For 12 germanium vacancies, LDA calculations in GPAW yield the outward shift of the neighbours and maximum shift of a host atom shown in the table.

```
crystal   crystal structure                                                defect  mean outward shift of neighbours (Å)  max. shift of a host atom (Å)
SiGe3                P6_3mc  Ge vacancy (next to 1 Ge and 3 Si), cell of 31 atoms                                 −0.60                            2.2
Si5Ge3                 Amm2            Ge vacancy (site 2 of 2), cell of 31 atoms                                 −0.61                            2.1
Si3Ge4Sn              P-43m                          Ge vacancy, cell of 31 atoms                                 −0.43                            1.5
Si11Ge                 P3m1                          Ge vacancy, cell of 47 atoms                                 −0.34                            0.4
Si3Ge3N8                 Pm            Ge vacancy (site 2 of 3), cell of 27 atoms                                 −0.02                            0.2
Si2Ge3C                P3m1  Ge vacancy (next to 3 Ge and 1 Si), cell of 23 atoms                                 −0.37                            0.4
SiGe            zinc blende                          Ge vacancy, cell of 31 atoms                                 −0.27                            0.3
Ge3C                   P3m1            Ge vacancy (next to 1 C), cell of 35 atoms                                  0.04                            0.5
SiGe9                   R3m            Ge vacancy (site 7 of 9), cell of 29 atoms                                 −0.39                            0.5
V3Ge                  Pm-3n                          Ge vacancy, cell of 31 atoms                                 −0.01                            0.0
GeO2               P4_2/mnm                          Ge vacancy, cell of 23 atoms                                  0.06                            0.1
Si2Ge                  P3m1           Ge vacancy (next to 4 Ge), cell of 35 atoms                                 −0.45                            0.5
```

At 0.06 Å, the outward shift of the neighbours of the Ge vacancy in GeO2 is the largest in the set. The Ge vacancy in Si5Ge3 has the smallest, −0.61 Å. A larger maximum shift of a host atom usually goes with a smaller outward shift of the neighbours in this set. Compare the Ge vacancy in Ge3C and the Ge vacancy in SiGe. The maximum shift of a host atom of the Ge vacancy in Ge3C is larger, 0.5 Å against 0.3 Å, yet its outward shift of the neighbours of 0.04 Å is larger than the −0.27 Å of the Ge vacancy in SiGe.